# A data brief on crystals that contain oxygen: minimum direct gap and formation energy

We calculated the minimum direct gap and formation energy of 10 crystals that contain oxygen with PBEsol, using CP2K. The results are summarized in the table. Unlike the other columns, the mean atomic mass is taken from the formula, not calculated.

```json
[
  {"crystal": "KVSO2", "structure": "P4mm", "mean atomic mass (u)": 30.82, "minimum direct gap (eV)": 0.726, "formation energy (eV/atom)": -1.76},
  {"crystal": "AgNbO3", "structure": "cubic perovskite", "mean atomic mass (u)": 49.75, "minimum direct gap (eV)": 1.376, "formation energy (eV/atom)": -1.83},
  {"crystal": "Ba2TiPbO6", "structure": "P4mm", "mean atomic mass (u)": 62.57, "minimum direct gap (eV)": 1.684, "formation energy (eV/atom)": -2.47},
  {"crystal": "HfGeO3", "structure": "cubic perovskite", "mean atomic mass (u)": 59.82, "minimum direct gap (eV)": 1.823, "formation energy (eV/atom)": -2.32},
  {"crystal": "SrSnO3", "structure": "Pnma", "mean atomic mass (u)": 50.87, "minimum direct gap (eV)": 1.863, "formation energy (eV/atom)": -2.22},
  {"crystal": "Ba2MgTeO6", "structure": "Fm-3m", "mean atomic mass (u)": 52.26, "minimum direct gap (eV)": 1.955, "formation energy (eV/atom)": -2.25},
  {"crystal": "ZrSi2SnO8", "structure": "Immm", "mean atomic mass (u)": 32.84, "minimum direct gap (eV)": 2.251, "formation energy (eV/atom)": -2.45},
  {"crystal": "YTaO4", "structure": "I-4m2", "mean atomic mass (u)": 55.64, "minimum direct gap (eV)": 3.144, "formation energy (eV/atom)": -3.30},
  {"crystal": "Li2TaNbO6", "structure": "R3", "mean atomic mass (u)": 38.37, "minimum direct gap (eV)": 3.539, "formation energy (eV/atom)": -2.74},
  {"crystal": "ScTaO4", "structure": "P2/c", "mean atomic mass (u)": 48.32, "minimum direct gap (eV)": 4.103, "formation energy (eV/atom)": -3.35}
]
```

At 4.103 eV, the minimum direct gap of ScTaO4 is the largest in the set. At the other end is KVSO2, with 0.726 eV. On the whole, the minimum direct gap and the formation energy move in opposite directions: a larger minimum direct gap mostly goes with a lower formation energy.

Compare Ba2MgTeO6 with Ba2TiPbO6: the minimum direct gap is 1.955 eV for Ba2MgTeO6 and 1.684 eV for Ba2TiPbO6, so Ba2MgTeO6 has the larger minimum direct gap. Its formation energy, however, is higher, -2.25 eV/atom against -2.47 eV/atom. Of the crystals listed, 3 contain tantalum. Their mean minimum direct gap is 3.595 eV, compared with 1.668 eV for the others.

Some of these crystals exist only on paper, and calculations of this kind do not show which of them can be made.